The table lists the electron affinity and band gap of 8 films with (10-10) faces that contain carbon, all calculated with PBE in Quantum ESPRESSO 7.5.

```
crystal         crystal structure              film  electron affinity (eV)  band gap (eV)
SiC(10-10)               wurtzite  10.7 Å, H-capped                     2.2           2.77
GeC(10-10)               wurtzite  16.9 Å, H-capped                     1.8           2.50
C(10-10)                 P6_3/mmc   8.7 Å, H-capped                     0.9           2.17
TiSiC2(10-10)              P6_3mc             5.6 Å                     4.2           1.01
VGaC2(10-10)               P6_3mc             5.7 Å                     4.7           0.58
SiSnC2(10-10)              P6_3mc             5.8 Å                     4.2           0.46
HfTiC2(10-10)                R-3m             3.7 Å                     3.4           0.42
Si5PbC6(10-10)               P31m             4.8 Å                     5.2           0.15
```

At 5.2 eV, the electron affinity of Si5PbC6(10-10) is the largest in the set. That of C(10-10), 0.9 eV, is the smallest. Crystals with a larger electron affinity mostly have a smaller band gap. Compare SiC(10-10) and C(10-10). Although the electron affinity of SiC(10-10) is larger (2.2 eV against 0.9 eV), its band gap (2.77 eV) is larger than the 2.17 eV of C(10-10).